For 13 crystals that contain zinc, formation energy and density of states near the Fermi level were calculated with optB88-vdW using CP2K 2026.2. The results are given below. Mean atomic masses are obtained from the formulas, not from the calculations.

```
crystal,structure,formation energy (eV/atom),mean atomic mass (u),DOS within 0.2 eV of the Fermi level (states/eV per atom)
ZnGe4PbN2,P-6m2,0.305,73.9,0.37
Zn4As2Se,P-6m2,-0.203,70.0,0.09
Ti4ZnPbN2,P-6m2,-1.074,61.5,0.62
SrZn2Ge2,I4/mmm,-0.368,72.7,0.25
ZnPtTeSe,P4/mmm,-0.196,116.8,0.35
ZnSi4PbN2,P-6m2,0.209,51.6,0.45
TiZn3,Cu3Au type,-0.191,61.0,0.82
ZnSiN2,P-6m2,0.362,30.4,0.44
ZnTlAsSe,R3m,-0.204,105.9,0.05
Zn2Si2C3,R3m,0.467,31.9,0.19
NbZn3,Cu3Au type,-0.155,72.3,0.36
ZnSiS3,R3m,-0.618,37.9,0.25
Zn2Sn2C3,R3m,0.949,57.7,0.15
```

In this set of crystals, density of states near the Fermi level shows no clear dependence on mean atomic mass. The highest density of states near the Fermi level in the table belongs to TiZn3 (0.82 states/eV per atom), the lowest to ZnTlAsSe (0.05 states/eV per atom).